### Volume per atom and formation energy for a set of crystals of space group P3m1

For 13 crystals of space group P3m1, the table gives the volume per atom and formation energy. These are calculated values, obtained with PBE in the unnamed code. Unlike the other columns, the mean atomic mass comes from the formula alone and needs no calculation. Whether a crystal in this list can be made is a separate question that such calculations do not answer, and some exist only on paper.

```
crystal,mean atomic mass (u),volume per atom (Å³),formation energy (eV/atom)
TiSi3SnC3,35.9,14.125,0.337
Ge5C7,37.3,11.662,0.755
Si5Ge2SnC4,37.7,14.655,0.341
HfTi2Mo3N6,53.8,10.231,-0.880
Si2Sn3C3,56.0,17.516,0.596
Hf2Si4Ge5C,70.4,18.574,0.316
SiGe4Sn,72.9,25.220,0.064
Ga6Sb2As3P,76.5,20.864,-0.018
In4SbP3,84.2,28.786,-0.163
TiCo6Si3Pb3,85.2,14.756,0.079
HfTiSbP,94.8,19.442,-0.953
In2Au4Pd3Sb3,141.8,23.705,-0.017
ZrHfTi2Re8,154.6,16.917,-0.286
```

- The mean atomic mass mostly runs against the formation energy. Crystals whose formation energy is higher generally show a lower mean atomic mass.
- TiCo6Si3Pb3 runs against this trend. Its formation energy is higher than that of HfTi2Mo3N6 (0.079 eV/atom against −0.880 eV/atom), yet its mean atomic mass is higher (85.2 u against 53.8 u).
- The 5 crystals that contain carbon have a mean formation energy of 0.469 eV/atom. The others average −0.272 eV/atom.
- Of all entries, Ge5C7 has the highest formation energy (0.755 eV/atom) and HfTiSbP has the lowest formation energy (−0.953 eV/atom).